Calculated values of substitution energy, change in volume per atom and distance to the site's neighbours for a set of point defects in crystals that contain hafnium

The table below lists the substitution energy, change in volume per atom and distance to the site's neighbours of 7 point defects in crystals that contain hafnium, all calculated with rVV10 in the unnamed plane-wave code.

| crystal | crystal structure | defect | substitution energy (eV) | change in volume (%) | mean distance to neighbours (Å) |
|---|---|---|---|---|---|
| HfS2 | CdI2 type | Re-doped, cell of 27 atoms | 4.7 | −1.62 | 2.4835 |
| Hf2PtS6 | P-3m1 | P-doped, cell of 36 atoms | 2.6 | −1.19 | 2.5680 |
| Hf3Te2S4 | P3m1 | Nb-doped, cell of 36 atoms | 2.2 | −1.11 | 2.5599 |
| Hf2TeSeS2 | P3m1 | Bi-doped, cell of 24 atoms | 1.3 | −0.23 | 3.1110 |
| ZrHf3S8 | P-3m1 | Y-doped, cell of 36 atoms | 0.3 | 0.50 | 2.7048 |
| HfTe2 | CdI2 type | I-doped, cell of 27 atoms | −0.5 | 0.56 | 3.0407 |
| HfS3 | P2_1/m | Bi-doped, cell of 32 atoms | 4.3 | 2.61 | 2.9780 |

If you sort by distance to the site's neighbours, Bi-doped Hf2TeSeS2 comes out on top with 3.1110 Å, while Re-doped HfS2 sits at the bottom with 2.4835 Å. There is a general trend in the table for the change in volume per atom to be larger where the distance to the site's neighbours is larger. An example that goes the other way: the distance to the site's neighbours of Bi-doped Hf2TeSeS2 (3.1110 Å) is larger than that of Bi-doped HfS3 (2.9780 Å), and still Bi-doped Hf2TeSeS2 has a smaller change in volume per atom, −0.23 % compared with 2.61 %. These are neutral defects, and the energies assume atoms are exchanged with the pure elements.